Listed below are the Debye temperature, formation energy and bulk modulus of 16 crystals that contain magnesium. All values were calculated with PBEsol in the unnamed plane-wave code.

```
crystal               elastic Debye temperature (K)  formation energy (eV/atom)  bulk modulus (GPa)
MgHgTe2 (R3m)                                 151.3                       −0.48                38.6
MgHgS2 (P3m1)                                 208.8                       −0.80                58.4
MgPbAsP (I2_12_12_1)                          217.1                       −0.09                48.5
MgWS4 (P2/c)                                  242.1                       −0.67                67.2
Mg2GaCuSe4 (I-42m)                            248.2                       −0.81                57.3
MgPb2S3 (P-3m1)                               262.6                       −0.82                65.0
MgCr2Se4 (spinel)                             266.8                       −0.67                72.8
MgPbSeS (P4/mmm)                              276.8                       −0.80                60.0
Mg2GeSnAsP3 (P1)                              317.4                       −0.28                61.4
MgZr2As3Cl (P4/mmm)                           350.7                       −0.96                86.0
MgBeSi2As4 (I-4)                              379.4                       −0.20                71.2
Mg2SnS3 (Immm)                                393.2                       −1.08                69.7
Mg2Pd3O8 (P6_3mc)                             455.2                       −1.17               135.5
Mg2HfTiO6 (R3)                                567.2                       −3.11               159.7
MgTiO3 (C2/m)                                 641.3                       −2.98               157.4
Mg4TiSiO8 (F-43m)                             783.0                       −2.88               167.3
```

As a tendency, a lower formation energy is found together with a higher bulk modulus. Against this tendency, MgBeSi2As4 has a higher bulk modulus than Mg2GaCuSe4 (71.2 GPa and 57.3 GPa) and still a higher formation energy (−0.20 eV/atom and −0.81 eV/atom). For the 3 crystals that contain titanium, the mean formation energy is −2.99 eV/atom, compared with −0.68 eV/atom for the rest. In the table, the highest formation energy belongs to MgPbAsP (−0.09 eV/atom) and the lowest formation energy to Mg2HfTiO6 (−3.11 eV/atom).